A table of minimum direct gap and ionisation energy for films that contain oxygen

Here we present minimum direct gap and ionisation energy for 10 films that contain oxygen, all calculated with HSEsol in the unnamed code. The geometries used here come from earlier relaxations with r2SCAN.

| crystal | crystal structure | film | minimum direct gap (eV) | ionisation energy (eV) |
|---|---|---|---|---|
| LiNbO3(001) | C2/c | 14.7 Å | 4.10 | 7.2 |
| TaVO5(010) | P2_1/m | 3.7 Å | 3.44 | 8.0 |
| ThSiO4(110) | I4_1/amd | 7.6 Å | 5.62 | 8.1 |
| Mg3Zn2CdO6(10-10) | P31m | 5.0 Å | 3.56 | 6.9 |
| MgTiO3(0001) | R-3 | 4.6 Å | 5.10 | 6.0 |
| MgZnO2(010) | C2/m | 6.0 Å | 2.56 | 5.8 |
| NaIO4(001) | I4_1/a | 8.5 Å | 4.15 | 9.6 |
| Cs2O(11-20) | R-3m | 8.2 Å | 1.74 | 2.6 |
| TiZnO3(0001) | R-3 | 18.4 Å | 4.83 | 7.4 |
| MgZn4O5(100) | C2/m | 17.4 Å | 1.18 | 5.6 |

The minimum direct gap and the ionisation energy broadly rise together: where the minimum direct gap is larger, the ionisation energy is mostly higher. An exception appears for MgTiO3(0001) and TaVO5(010), where MgTiO3(0001) has the larger minimum direct gap (5.10 eV against 3.44 eV) but a lower ionisation energy (6.0 eV against 8.0 eV). In this set, the minimum direct gap spans 1.18 eV (MgZn4O5(100)) to 5.62 eV (ThSiO4(110)).